Below are 10 crystals that contain scandium with their band gap, effective hole mass and effective electron mass. The values come from PBE calculations run in FLEUR. The crystal structures were relaxed beforehand with PBEsol. The mean atomic mass is given for reference. It is derived from the formula, not computed.

```
crystal    structure  mean atomic mass (u)  band gap (eV)  hole mass (mₑ)  electron mass (mₑ)
YSc2GaN4      I4/mmm                 38.07          0.514           0.415               0.294
Y2ScInN4          Cm                 49.20          0.971           0.579               0.374
Y3Sc2GaN6       P3m1                 42.53          0.321           0.571               0.252
ScAl2BiO6      P-3m1                 40.39          1.988           1.287               0.441
ScAl2GaN4      P-42m                 28.08          3.012           2.626               0.308
ScInN2      I4_1/amd                 46.95          1.568           0.554               0.210
Y2ScInN4         R3m                 49.20          0.852           0.431               0.377
ScGaSb2         P3m1                 89.55          0.518           0.229               0.608
LuScO3          P3m1                 53.58          3.598           0.874               1.009
ScAgS2           R3m                 54.24          1.097           0.445               0.673
```

LuScO3 has the largest effective electron mass in the table, 1.009 mₑ. The smallest effective electron mass belongs to ScInN2, at 0.210 mₑ. Crystals with a larger effective electron mass tend to have a higher mean atomic mass as well. ScAl2GaN4 and ScInN2 go against this. Although ScAl2GaN4 has the larger effective electron mass of the two (0.308 mₑ and 0.210 mₑ), its mean atomic mass of 28.08 u is lower than the 46.95 u of ScInN2.

As a rule, PBE underestimates band gaps compared with measurement.